Crystals that contain aluminium: effective electron mass and band gap

The effective electron mass and band gap given here for 12 crystals that contain aluminium are computed values. They come from r2SCAN calculations carried out with VASP 6.6.1.

| crystal | structure | electron mass (mₑ) | band gap (eV) |
|---|---|---|---|
| AlInSbP | P-4m2 | 0.1 | 0.53 |
| Al2GaSb3 | I-4m2 | 0.1 | 1.04 |
| Al3P2N | Imm2 | 0.4 | 0.69 |
| AlGaO3 | R32 | 0.3 | 4.91 |
| Al2PO5 | P-1 | 1.5 | 4.20 |
| AlGa3Sb2P2 | Cm | 0.1 | 0.41 |
| Al2Cu2TeSeS2 | P1 | 0.2 | 1.67 |
| Sc2AlN3 | P-3m1 | 0.3 | 0.77 |
| SrAl2B2O7 | R32 | 0.5 | 5.25 |
| La2YAl3O9 | Cmmm | 0.5 | 3.78 |
| Al2TeC | I-42d | 0.3 | 1.07 |
| Al2SnPbO6 | R3 | 0.6 | 1.74 |

The band gap of SrAl2B2O7 is the largest in this set, at 5.25 eV. At the other end, AlGa3Sb2P2 has a band gap of 0.41 eV. The effective electron mass generally increases with the band gap. This holds for most, though not necessarily all, of the crystals.

Al2Cu2TeSeS2 and Al3P2N run against this trend. Al2Cu2TeSeS2 has the larger band gap (1.67 eV against 0.69 eV). Yet its effective electron mass is smaller, at 0.2 mₑ against 0.4 mₑ. Another exception is found for AlGaO3 and Al2SnPbO6. The band gap of AlGaO3 is larger, at 4.91 eV compared with 1.74 eV for Al2SnPbO6. Yet the effective electron mass of AlGaO3 is smaller, at 0.3 mₑ compared with 0.6 mₑ. Averaged over the 5 crystals that contain oxygen, the band gap is 3.98 eV. Averaged over the rest, it is 0.88 eV.